Below are 6 crystals of space group I4/mcm that contain nickel. For each one, the table shows the maximum zone-centre phonon frequency without LO shift, minimum optical phonon frequency and lattice parameter a that come out of our PET-OMat-S calculations in UPET.

```
crystal  max. phonon at Γ, no LO shift (cm⁻¹)  min. optical phonon at Γ (cm⁻¹)  a (Å)
Ti2Ni                                     306                              119   6.05
Zr2Ni                                     206                              103   6.50
Hf2Ni                                     224                               70   6.46
In2Ni                                     193                               64   6.41
Mg2Ni                                     281                               57   6.23
Co2Ni                                     407                               54   5.51
```

When the maximum zone-centre phonon frequency without LO shift goes up, the lattice parameter a mostly goes down. One exception shows up with Zr2Ni and In2Ni: Zr2Ni has the higher maximum zone-centre phonon frequency without LO shift (206 cm⁻¹ against 193 cm⁻¹), and still its lattice parameter a is larger, 6.50 Å against 6.41 Å. If we scan the lattice parameter a column, Zr2Ni comes out on top and Co2Ni ends up at the bottom.